Each row is one of 12 crystals of space group F-43m, and the columns give its minimum optical phonon frequency, elastic constant C11 and shear modulus as calculated with MACE-MPA-0 using MACE.

| crystal | min. optical phonon at Γ (cm⁻¹) | C11 (GPa) | shear modulus (GPa) |
|---|---|---|---|
| MgAu4Sn | -48 | 88.81 | 8 |
| BaPbSO6 | 35 | 80.03 | 14 |
| NaLiMn4S8 | 107 | 68.33 | 15 |
| HfGeO4 | -57 | 107.03 | 17 |
| TiCO4 | -108 | 152.61 | 26 |
| MgZnAl4S8 | 121 | 122.44 | 40 |
| NaLiTi4O8 | 113 | 170.21 | 45 |
| Mg4ZrSnO8 | 134 | 188.62 | 60 |
| TaNbCo4 | 72 | 331.00 | 77 |
| TaCo4W | 60 | 357.46 | 90 |
| TaRuWMo | 125 | 416.81 | 95 |
| FeCoRuSi | 210 | 335.65 | 99 |

There is a clear tendency in the table. Crystals whose shear modulus is higher usually have a minimum optical phonon frequency that is higher. One pair that goes against it is TaCo4W (shear modulus 90 GPa, minimum optical phonon frequency 60 cm⁻¹) and MgZnAl4S8 (shear modulus 40 GPa, minimum optical phonon frequency 121 cm⁻¹). TaCo4W has the higher shear modulus, yet its minimum optical phonon frequency is lower. FeCoRuSi has the highest minimum optical phonon frequency, 210 cm⁻¹, and TiCO4 the lowest, -108 cm⁻¹.

Read any negative frequency in the table as an imaginary frequency. It tells you the structure is not stable in this form.